## Bulk modulus, Young's modulus, formation energy and mean nearest-neighbour distance across crystals of space group Cm

The numbers below are calculated, not measured. They give bulk modulus, Young's modulus, formation energy and mean nearest-neighbour distance for 13 crystals of space group Cm, from MACE-MPA-0+D3(BJ) runs in MACE.

| crystal | bulk modulus (GPa) | Young's modulus (GPa) | formation energy (eV/atom) | mean nearest-neighbour distance (Å) |
|---|---|---|---|---|
| GaIn3S4 | 33.0 | 52.52 | -0.62 | 2.467 |
| Zn3AlGa2Tl3O12 | 147.9 | 122.96 | -1.63 | 1.984 |
| Bi5SbTe2S7 | 32.4 | 40.51 | -0.41 | 2.788 |
| Bi2I3Br3 | 7.5 | 11.25 | -0.94 | 2.964 |
| WMo2Se3S3 | 70.7 | 108.90 | -0.82 | 2.446 |
| Ga2In2Te2SeS | 26.6 | 36.54 | -0.43 | 2.555 |
| Ga4TeSe3 | 34.1 | 49.42 | -0.52 | 2.470 |
| In8Se5S3 | 31.9 | 42.71 | -0.54 | 2.584 |
| Ga4TeSe2S | 32.4 | 48.63 | -0.55 | 2.446 |
| GdAlGa2O6 | 127.5 | 158.29 | -2.69 | 1.883 |
| Ga2In2Sb3As | 50.2 | 57.95 | -0.11 | 2.607 |
| Al3Ga2InAs5P | 79.9 | 89.44 | -0.36 | 2.428 |
| TaNb3Sb4 | 168.0 | 192.59 | -0.13 | 2.778 |

If you sort by bulk modulus, the Young's modulus mostly rises along with it. A higher bulk modulus tends to mean a higher Young's modulus. GdAlGa2O6 and Zn3AlGa2Tl3O12 are a counterexample. With 147.9 GPa against 127.5 GPa, Zn3AlGa2Tl3O12 has the higher bulk modulus. But its Young's modulus is lower: 122.96 GPa, against 158.29 GPa for GdAlGa2O6. The highest Young's modulus in the table belongs to TaNb3Sb4 (192.59 GPa). The lowest belongs to Bi2I3Br3 (11.25 GPa). I split the table. The 3 crystals that contain aluminium average 123.56 GPa in Young's modulus. The remaining ones average 64.10 GPa.